## Point defects in crystals that contain oxygen compared by maximum atomic spin moment and change in volume per atom

Below are 18 point defects in crystals that contain oxygen. The maximum atomic spin moment and change in volume per atom shown for them are LDA results from SIESTA 5.4.2.

```
crystal    crystal structure                      defect  max. spin moment of an atom (μB)  change in volume (%)
BaMoO4                I4_1/a  Na-doped, cell of 24 atoms                              0.09                 -4.04
Mg4GeSnO8               P3m1  Li-doped, cell of 28 atoms                              0.19                  1.10
SiO2                   I-4m2                      20% Ag                              0.30                 14.62
SrBi2O4                 C2/m  Cd-doped, cell of 28 atoms                              0.37                 -1.96
Mg7ZnO8                 Cmmm                    7.14% Au                              0.47                  3.21
Mg5ZnO6                 P2/m                     8.33% N                              0.49                  0.82
WMoO6                   P4mm                     16.7% N                              0.50                  1.61
ZnIn4CdO8              F-43m                     6.25% N                              0.51                  0.39
Mg3Zn4O7                  Cm                     7.14% N                              0.57                  0.49
Al3InO6                   R3                     8.33% N                              0.60                  1.17
Ta2O5                   C2/c                       10% N                              0.63                  1.25
TiNbSbO6                 P-1                     8.33% N                              0.68                  2.14
ScAlGa2O6                 R3                     16.7% N                              0.70                  2.45
Ba2ZrSnO6             P4/mmm                     8.33% N                              0.75                  0.95
TiSnO4                  Cmmm   V-doped, cell of 24 atoms                              0.88                 -0.72
Sr2ZrRuO6               I4/m                     8.33% F                              1.09                  0.95
Li2CuO2                 Immm  Fe-doped, cell of 25 atoms                              2.35                 -0.01
BaFe2PbO6             P4/mmm                     8.33% F                              2.75                  1.48
```

BaFe2PbO6 with 8.33% F has the largest maximum atomic spin moment here, 2.75 μB. Na-doped BaMoO4 has the smallest, 0.09 μB. Does the maximum atomic spin moment follow the change in volume per atom? In this table, not in any clear way.